Calculated band gap and volume per atom for crystals that contain indium

For 13 crystals that contain indium, band gap and volume per atom were calculated with r2SCAN, using VASP. The results are collected below. The mean atomic masses were not computed but derived from the formulas.

```
crystal,structure,band gap (eV),mean atomic mass (u),volume per atom (Å³)
InAu2Bi,P-6m2,0.00,179,24.1
InAg9AuSn,P4mm,0.00,117,18.2
AlGa2In3Sb6,P1,0.39,103,32.0
InCoSn2,P-6m2,0.00,103,21.9
Ga3InSb4,Pm-3m,0.00,101,24.9
InAuO2,R-3m,0.26,86,14.8
AlIn2Sb2N,P3m1,0.00,86,26.0
GaInCuAgSe4,I-4,0.31,84,24.7
Ga2InAs3,Cmc2_1,0.63,80,24.5
InCuSeS,Pmm2,0.23,72,22.8
Al2GaIn3N6,Cm,1.31,46,13.0
Al2GaInP4,P3m1,1.53,45,21.7
VInO4,P2/c,1.99,38,11.0
```

A higher mean atomic mass tends to come with a smaller band gap. AlGa2In3Sb6 and AlIn2Sb2N go against this. AlGa2In3Sb6 has the higher mean atomic mass (103 u against 86 u), yet its band gap, 0.39 eV, is larger than that of AlIn2Sb2N, 0.00 eV.